### Surface energy and work function in films with (311) faces

The table lists the surface energy and work function of 11 films with (311) faces, calculated with PBEsol in GPAW.

| crystal | crystal structure | film | surface energy (J/m²) | work function (eV) |
|---|---|---|---|---|
| Pt(311) | fcc | 5.9 Å | 2.17 | 6.00 |
| CoSi2(311) | fluorite | 8.0 Å | 2.33 | 4.99 |
| Rh(311) | fcc | 12.5 Å | 2.83 | 4.89 |
| Ni(311) | fcc | 11.5 Å | 2.74 | 4.83 |
| Co(311) | fcc | 10.4 Å | 3.02 | 4.61 |
| AuGe2(311) | fluorite | 5.6 Å | 0.74 | 4.56 |
| NiCu2(311) | fluorite | 11.4 Å | 1.81 | 4.51 |
| Al(311) | fcc | 8.5 Å | 1.16 | 4.21 |
| Mo(311) | bcc | 6.6 Å | 3.52 | 3.98 |
| Ta(311) | bcc | 4.5 Å | 2.99 | 3.92 |
| Nb(311) | bcc | 5.5 Å | 2.80 | 3.69 |

Across these crystals, the work function varies without a clear dependence on the surface energy. For Rh(311) the surface energy is 2.83 J/m², for Nb(311) it is 2.80 J/m², almost the same. The work function, by contrast, is 4.89 eV for Rh(311) and 3.69 eV for Nb(311). Mo(311) and AuGe2(311) mark the two ends of the range in surface energy, with 3.52 J/m² and 0.74 J/m².